Listed below are 9 antimony-doped crystals together with their distance to the site's neighbours and density of states near the Fermi level, as calculated with r2SCAN using the unnamed plane-wave code.

| crystal | crystal structure | defect | mean distance to neighbours (Å) | DOS within 0.4 eV of the Fermi level (states/eV per atom) |
|---|---|---|---|---|
| V3Ge | Pm-3n | Sb-doped, cell of 32 atoms | 2.73 | 1.14 |
| PdSe2 | Pa-3 | Sb-doped, cell of 24 atoms | 2.63 | 0.53 |
| Fe3Ge | Fm-3m | Sb-doped, cell of 32 atoms | 2.58 | 0.78 |
| TaC | rock salt | Sb-doped, cell of 54 atoms | 2.24 | 0.26 |
| MnAlGe | P4/nmm | Sb-doped, cell of 24 atoms | 2.76 | 0.35 |
| TiPtTe2Se2 | – | Sb-doped, sheet, cell of 24 atoms | 2.85 | 0.29 |
| WSiGe | C2/m | Sb-doped, cell of 36 atoms | 2.75 | 0.17 |
| Zr3Ti3SiGe2 | P-62m | Sb-doped, cell of 54 atoms | 2.88 | 0.63 |
| Sn4As3 | R-3m | Sb-doped, cell of 28 atoms | 3.02 | 0.31 |

The distance to the site's neighbours ranges from 2.24 Å for Sb-doped TaC to 3.02 Å for Sb-doped Sn4As3. Here the distance to the site's neighbours varies without clear regard to the density of states near the Fermi level.